**Computed basal-plane Drude plasma energy, density of states near the Fermi level, volume per atom and c-axis product of resistivity and mean free path for a set of crystals of space group P6/mmm**

Using PBEsol calculations run in Quantum ESPRESSO, the basal-plane Drude plasma energy, density of states near the Fermi level, volume per atom and c-axis product of resistivity and mean free path were determined for 11 crystals of space group P6/mmm. The results are shown below.

```json
[
  {"crystal": "LaHg2", "basal-plane Drude plasma energy (eV)": 4.4, "DOS within 0.2 eV of the Fermi level (states/eV per atom)": 0.7, "volume per atom (Å³)": 25.3, "c-axis product of resistivity and mean free path (×10⁻¹⁶ Ω m²)": 7.7},
  {"crystal": "ZrB2", "basal-plane Drude plasma energy (eV)": 4.5, "DOS within 0.2 eV of the Fermi level (states/eV per atom)": 0.1, "volume per atom (Å³)": 10.1, "c-axis product of resistivity and mean free path (×10⁻¹⁶ Ω m²)": 24.4},
  {"crystal": "TaB2", "basal-plane Drude plasma energy (eV)": 9.1, "DOS within 0.2 eV of the Fermi level (states/eV per atom)": 0.3, "volume per atom (Å³)": 9.0, "c-axis product of resistivity and mean free path (×10⁻¹⁶ Ω m²)": 5.6},
  {"crystal": "TiB2", "basal-plane Drude plasma energy (eV)": 3.7, "DOS within 0.2 eV of the Fermi level (states/eV per atom)": 0.1, "volume per atom (Å³)": 8.4, "c-axis product of resistivity and mean free path (×10⁻¹⁶ Ω m²)": 26.4},
  {"crystal": "VB2", "basal-plane Drude plasma energy (eV)": 5.9, "DOS within 0.2 eV of the Fermi level (states/eV per atom)": 0.4, "volume per atom (Å³)": 7.7, "c-axis product of resistivity and mean free path (×10⁻¹⁶ Ω m²)": 6.5},
  {"crystal": "HfBe5", "basal-plane Drude plasma energy (eV)": 3.7, "DOS within 0.2 eV of the Fermi level (states/eV per atom)": 0.2, "volume per atom (Å³)": 10.0, "c-axis product of resistivity and mean free path (×10⁻¹⁶ Ω m²)": 20.7},
  {"crystal": "ZrBe5", "basal-plane Drude plasma energy (eV)": 3.4, "DOS within 0.2 eV of the Fermi level (states/eV per atom)": 0.3, "volume per atom (Å³)": 10.2, "c-axis product of resistivity and mean free path (×10⁻¹⁶ Ω m²)": 19.0},
  {"crystal": "ScBe5", "basal-plane Drude plasma energy (eV)": 5.0, "DOS within 0.2 eV of the Fermi level (states/eV per atom)": 0.3, "volume per atom (Å³)": 10.2, "c-axis product of resistivity and mean free path (×10⁻¹⁶ Ω m²)": 11.5},
  {"crystal": "LaGa2", "basal-plane Drude plasma energy (eV)": 4.2, "DOS within 0.2 eV of the Fermi level (states/eV per atom)": 0.6, "volume per atom (Å³)": 23.0, "c-axis product of resistivity and mean free path (×10⁻¹⁶ Ω m²)": 20.9},
  {"crystal": "NbB2", "basal-plane Drude plasma energy (eV)": 8.4, "DOS within 0.2 eV of the Fermi level (states/eV per atom)": 0.3, "volume per atom (Å³)": 9.1, "c-axis product of resistivity and mean free path (×10⁻¹⁶ Ω m²)": 5.8},
  {"crystal": "CrP2", "basal-plane Drude plasma energy (eV)": 7.5, "DOS within 0.2 eV of the Fermi level (states/eV per atom)": 1.0, "volume per atom (Å³)": 12.6, "c-axis product of resistivity and mean free path (×10⁻¹⁶ Ω m²)": 5.2}
]
```

At 26.4 ×10⁻¹⁶ Ω m², the c-axis product of resistivity and mean free path of TiB2 is largest among these crystals, and at 5.2 ×10⁻¹⁶ Ω m², that of CrP2 is smallest. In these crystals, a larger c-axis product of resistivity and mean free path generally goes along with a lower basal-plane Drude plasma energy. Comparing ZrB2 with ZrBe5 shows a departure from the tendency: ZrB2 has the larger c-axis product of resistivity and mean free path (24.4 ×10⁻¹⁶ Ω m² versus 19.0 ×10⁻¹⁶ Ω m²) but the higher basal-plane Drude plasma energy (4.5 eV versus 3.4 eV). The c-axis product of resistivity and mean free path decreases monotonically along VB2 6.5 ×10⁻¹⁶ Ω m², NbB2 5.8 ×10⁻¹⁶ Ω m², TaB2 5.6 ×10⁻¹⁶ Ω m², in which one element is replaced by the next heavier member of its group.